## Computed density and lattice parameter a for crystals with the fcc structure

The table below lists the density and lattice parameter a of 10 crystals with the fcc structure. All values were calculated with PBE+D3(BJ) in VASP 6.6.1.

| crystal | density (g/cm³) | a (Å) |
|---|---|---|
| Re | 21.02 | 3.89 |
| Au | 18.97 | 4.10 |
| Tc | 11.40 | 3.84 |
| Fe | 9.27 | 3.42 |
| Zr | 6.82 | 4.46 |
| V | 6.36 | 3.76 |
| Si | 3.42 | 3.79 |
| B | 3.13 | 2.84 |
| Al | 2.84 | 3.98 |
| K | 0.94 | 6.52 |

Among these crystals, B had the smallest lattice parameter a (2.84 Å) and K the largest (6.52 Å). Ordering the crystals by density did not bring their lattice parameter a into any evident pattern.